### Crystals that contain boron: band gap and effective hole mass

Here we look at 7 crystals that contain boron. Their band gap and effective hole mass were calculated with HSE06, using VASP, and are given in the table. For the crystal structures we relied on a previous relaxation done with r2SCAN+rVV10. Only the mean atomic mass is not a calculated result here. It follows from the formula alone.

```
crystal  structure  mean atomic mass (u)  band gap (eV)  hole mass (mₑ)
B4PN3         Imm2                    15           2.26           0.765
B4P3N         Imm2                    19           0.86           0.340
BP        P6_3/mmc                    21           1.19           0.372
GaB2N3        Amm2                    22           4.48           1.907
GaBN2         Amm2                    27           3.92           1.716
Ga2BN3        Amm2                    32           3.70           2.640
Ga5BN6       P-62m                    37           3.09           1.728
```

Most of the time, the crystals whose effective hole mass is larger are also the ones whose band gap is larger. This does not hold for Ga2BN3 and GaB2N3, though: the effective hole mass of Ga2BN3 is larger (2.640 mₑ compared with 1.907 mₑ), yet its band gap is smaller than that of GaB2N3 (3.70 eV compared with 4.48 eV). The largest effective hole mass we found belongs to Ga2BN3, at 2.640 mₑ. The smallest belongs to B4P3N, at 0.340 mₑ. We split the table into the 4 crystals that contain gallium and the others. The mean effective hole mass is 1.998 mₑ for the first group and 0.492 mₑ for the second.